The table lists 7 molybdenum-doped crystals with their distance to the site's neighbours, change in volume per atom and density of states near the Fermi level. All values were calculated with PBE in the unnamed code.

```
crystal   crystal structure                                                               defect  mean distance to neighbours (Å)  change in volume (%)  DOS within 0.4 eV of the Fermi level (states/eV per atom)
W                       bcc                                           Mo-doped, cell of 32 atoms                           2.7536                  -0.1                                                       0.47
HfW2            cubic Laves                                           Mo-doped, cell of 24 atoms                           2.6862                  -0.1                                                       0.46
Al3FeCo4              Im-3m                                           Mo-doped, cell of 32 atoms                           2.4895                   1.6                                                       0.48
Hf3TiN4                C2/m  Mo-doped, +1.5% biaxial strain in the (010) plane, cell of 32 atoms                           2.2892                  -0.4                                                       0.38
ZrHfC2                 R-3m   Mo-doped, +1% biaxial strain in the (0001) plane, cell of 32 atoms                           2.2842                  -0.8                                                       0.21
ZrTi3N4                Cmmm                                           Mo-doped, cell of 32 atoms                           2.2104                  -1.2                                                       0.41
Nb2AlC             P6_3/mmc                                           Mo-doped, cell of 32 atoms                           2.1520                  -0.6                                                       0.38
```

The density of states near the Fermi level reaches its maximum for Mo-doped Al3FeCo4 and its minimum for Mo-doped ZrHfC2. The two values are 0.48 states/eV per atom and 0.21 states/eV per atom. The density of states near the Fermi level and the change in volume per atom tend to rise together. Where the density of states near the Fermi level is higher, the change in volume per atom is mostly larger too. Not every pair follows this. Mo-doped ZrTi3N4 has a density of states near the Fermi level of 0.41 states/eV per atom, and Mo-doped Hf3TiN4 one of 0.38 states/eV per atom. The change in volume per atom of Mo-doped ZrTi3N4 is smaller, however, at -1.2 % compared with -0.4 %. Consider the 3 crystals that contain hafnium. Their mean density of states near the Fermi level is 0.35 states/eV per atom. The remaining crystals average 0.43 states/eV per atom.